## Calculated density and volume per atom of crystals of space group P4_2/mnm

The density and volume per atom shown here for 7 crystals of space group P4_2/mnm come from PBE calculations run in VASP 6.6.1. The mean atomic mass column comes straight from the chemical formula, not from the calculations.

| crystal | density (g/cm³) | mean atomic mass (u) | volume per atom (Å³) |
|---|---|---|---|
| BN | 3.3 | 12.4 | 6.23 |
| AlN | 3.1 | 20.5 | 11.06 |
| GaN | 5.6 | 41.9 | 12.31 |
| MnF2 | 3.8 | 31.0 | 13.56 |
| WCl2F4 | 3.3 | 47.2 | 23.91 |
| Ho2Sb2N | 5.5 | 117.5 | 35.71 |
| CdTe | 5.2 | 120.0 | 38.25 |

Among these, CdTe has the largest volume per atom (38.25 Å³) and BN has the smallest volume per atom (6.23 Å³). There is a general tendency here: the mean atomic mass is mostly higher where the volume per atom is larger.

MnF2 doesn't follow this tendency: its volume per atom is larger than that of GaN (13.56 Å³ against 12.31 Å³), yet its mean atomic mass is lower (31.0 u against 41.9 u). Here the volume per atom rises steadily as one element moves down its group: BN 6.23 Å³, AlN 11.06 Å³, GaN 12.31 Å³.